### Crystals of three elements: calculated effective electron mass and density

The following table summarizes the effective electron mass and density calculated for 16 crystals of three elements, where every calculation used RPBE in VASP.

| crystal | structure | electron mass (mₑ) | density (g/cm³) |
|---|---|---|---|
| Al4AsP3 | P-43m | 0.31 | 2.614 |
| NaYS2 | R-3m | 0.62 | 3.063 |
| B2PN | P3m1 | 0.43 | 3.072 |
| Al4As3P | Pmm2 | 0.32 | 3.239 |
| RbYS2 | R-3m | 0.63 | 3.430 |
| Sc2SO2 | I4/mmm | 5.00 | 3.466 |
| Mg3CdO4 | P-43m | 0.29 | 3.781 |
| Sc2SeO2 | I4/mmm | 3.04 | 4.292 |
| GaAlN2 | P3m1 | 0.22 | 4.538 |
| YAgS2 | R-3m | 1.08 | 4.802 |
| Sc5InN6 | P2/m | 0.30 | 4.862 |
| Zn2TeSe | P3m1 | 0.08 | 5.058 |
| YTlS2 | R-3m | 1.07 | 5.359 |
| B2SbAs | R3m | 0.31 | 5.482 |
| WSnO5 | Pmc2_1 | 0.47 | 6.533 |
| SrHfO3 | P4/mbm | 0.52 | 7.297 |

No systematic connection between the density and the effective electron mass is apparent in these data. Of all entries, SrHfO3 shows the highest density, 7.297 g/cm³, and Al4AsP3 the lowest, 2.614 g/cm³.